**Minimum direct gaps of crystals that contain oxygen**

We calculated the minimum direct gaps of 12 crystals that contain oxygen with HSEsol in the unnamed code. The table gives the values. All structures used here had first been relaxed with PBE. No calculation was needed for the mean atomic mass, which followed from the formula.

```
crystal     structure  minimum direct gap (eV)  mean atomic mass (u)
ZrHf3O8        P4/mmm                     4.98                    63
Hf3TiO8         I-42m                     5.17                    59
Sr2ZrHfO6        Amm2                     5.38                    54
Ba2AlSbO6      P4/mmm                     1.88                    52
Ca2TaInO6      P4/mmm                     4.16                    47
Sr3HfTi2O9     P4/mmm                     3.50                    45
FeSbO3            R3c                     3.46                    45
ZrGeO4         P4/mmm                     0.36                    38
SrTiO3           P4mm                     3.80                    37
NaZr2HO5           Cm                     4.63                    32
TiO2           rutile                     3.28                    27
SiO2           C222_1                     7.30                    20
```

The mean atomic mass did not follow the minimum direct gap in any clear way across these crystals. In this set, the minimum direct gap was largest for SiO2, with 7.30 eV, and smallest for ZrGeO4, with 0.36 eV.